# Table of outward shift of the neighbours, gap between filled and empty levels and maximum shift of a host atom for point defects in crystals that contain oxygen

For 8 point defects in crystals that contain oxygen I give here the outward shift of the neighbours, gap between filled and empty levels and maximum shift of a host atom. The values come from my own calculations with PBE, run in VASP 6.6.1.

| crystal | crystal structure | defect | mean outward shift of neighbours (Å) | gap between filled and empty levels (eV) | max. shift of a host atom (Å) |
|---|---|---|---|---|---|
| ZnAl2O4 | spinel | O vacancy, cell of 27 atoms | −0.092 | 2.40 | 0.482 |
| CrAl3O6 | R3 | Al vacancy (site 1 of 3), cell of 39 atoms | 0.172 | 0.05 | 0.229 |
| MgO | P6_3/mmc | Mg vacancy, cell of 31 atoms | 0.120 | 0.00 | 0.153 |
| Mg2ZnO3 | C2/m | O vacancy (site 1 of 2), cell of 35 atoms | −0.047 | 2.26 | 0.423 |
| MgZn2O3 | Cm | Mg-on-Zn antisite (site 3 of 4), cell of 36 atoms | −0.021 | 1.64 | 0.036 |
| TaNbO5 | Pmm2 | Nb-on-Ta antisite, cell of 28 atoms | −0.001 | 2.07 | 0.035 |
| Sr2ZrHfO6 | P4/mbm | Hf vacancy, cell of 39 atoms | 0.080 | 0.00 | 0.221 |
| HfCdO3 | R32 | Hf-on-Cd antisite, cell of 30 atoms | −0.380 | 0.16 | 0.705 |

Among the crystals that contain zinc, 3 in all, the gap between filled and empty levels averages 2.10 eV. The remaining crystals average 0.46 eV. I see a general tendency for the gap between filled and empty levels to be smaller in crystals whose outward shift of the neighbours is larger. Compare the O vacancy in Mg2ZnO3 and the Hf-on-Cd antisite in HfCdO3. Although the outward shift of the neighbours of the O vacancy in Mg2ZnO3 (−0.047 Å) is larger than that of the Hf-on-Cd antisite in HfCdO3 (−0.380 Å), the gap between filled and empty levels of the O vacancy in Mg2ZnO3 (2.26 eV) is larger than that of the Hf-on-Cd antisite in HfCdO3 (0.16 eV).